Density and lattice parameter a of crystals of the Cu3Au type

For 9 crystals of the Cu3Au type, the table gives the density and lattice parameter a as calculated with PBEsol+D3(BJ). The calculations were run in VASP 6.6.1.

\begin{tabular}{lrr}
\hline
crystal & density (g/cm³) & a (Å) \\
\hline
HfH3 & 10.9 & 3.0236 \\
Fe3Ge & 8.9 & 3.5519 \\
CdCu3 & 9.9 & 3.7008 \\
GaAg3 & 10.4 & 3.9701 \\
In3As & 7.6 & 4.5051 \\
Sn3Se & 7.5 & 4.5842 \\
In3Se & 7.3 & 4.5901 \\
InSb3 & 7.9 & 4.6492 \\
In3Bi & 8.8 & 4.7162 \\
\hline
\end{tabular}

As a rule, a higher density goes with a smaller lattice parameter a in this table, with some exceptions. This does not hold for In3Bi and Sn3Se. Although In3Bi has a higher density, 8.8 g/cm³ against 7.5 g/cm³, its lattice parameter a of 4.7162 Å is larger than the 4.5842 Å of Sn3Se. Compare Fe3Ge and In3Bi. Their densities are 8.9 g/cm³ and 8.8 g/cm³, nearly equal, but their lattice parameters a are 3.5519 Å and 4.7162 Å.